# Crystals of space group P4/nmm: computed mean nearest-neighbour distance and formation energy

I calculated the mean nearest-neighbour distance and formation energy of 13 crystals of space group P4/nmm with r2SCAN in VASP. The results are in the table.

| crystal | mean nearest-neighbour distance (Å) | formation energy (eV/atom) |
|---|---|---|
| MoO3 | 1.7922 | -2.099 |
| Be2CdGe2 | 2.4717 | 0.297 |
| ThCu2Si2 | 2.5428 | -0.554 |
| La2AsN | 2.5665 | -1.654 |
| TiPt | 2.6030 | -0.853 |
| ZrSiSe | 2.6968 | -1.205 |
| Mg4SiGe | 2.7443 | -0.277 |
| SrHBr | 2.7502 | -1.673 |
| LiAuSb | 2.7913 | -0.239 |
| ZrAg | 2.9082 | -0.133 |
| Th2SiGeTe2 | 3.0876 | -1.078 |
| MgTlBi | 3.1185 | -0.213 |
| CsRbS | 3.2631 | -1.130 |

Of the crystals in the table, Be2CdGe2 has the highest formation energy, 0.297 eV/atom, and MoO3 the lowest formation energy, -2.099 eV/atom. Sorting by mean nearest-neighbour distance does not sort the formation energy in any recognizable way. ThCu2Si2 and La2AsN have nearly the same mean nearest-neighbour distance (2.5428 Å and 2.5665 Å) but clearly different formation energies (-0.554 eV/atom and -1.654 eV/atom). Of the crystals, 3 contain germanium. Their mean formation energy is -0.353 eV/atom, that of the others -0.975 eV/atom.